The following table contains calculated elastic constant C12, shear modulus and elastic constant C33 for 10 crystals of space group R3m. All calculations used PET-OMat-S and were run in UPET 0.3.1.

| crystal | C12 (GPa) | shear modulus (GPa) | C33 (GPa) |
|---|---|---|---|
| TiSn3Se4S4 | 22.6 | 22.2 | 73 |
| SrMgTeSe | 32.7 | 20.2 | 74 |
| Si4GeSn5 | 27.8 | 24.8 | 98 |
| MgZn4Se4S | 36.9 | 25.2 | 105 |
| AlInSbP | 33.5 | 29.2 | 107 |
| Be3CdSe2S2 | 33.2 | 37.0 | 170 |
| YSc2Ga2N5 | 129.3 | 62.1 | 364 |
| Nb4MoCN4 | 149.3 | 81.7 | 370 |
| HfVCN | 152.1 | 146.5 | 438 |
| HfTi4C2N3 | 146.1 | 163.3 | 457 |

The elastic constant C33 and the shear modulus are positively correlated in this set, in that a higher elastic constant C33 usually goes together with a higher shear modulus. SrMgTeSe and TiSn3Se4S4 depart from this trend: SrMgTeSe has the higher elastic constant C33 (74 GPa against 73 GPa), yet its shear modulus is lower (20.2 GPa against 22.2 GPa).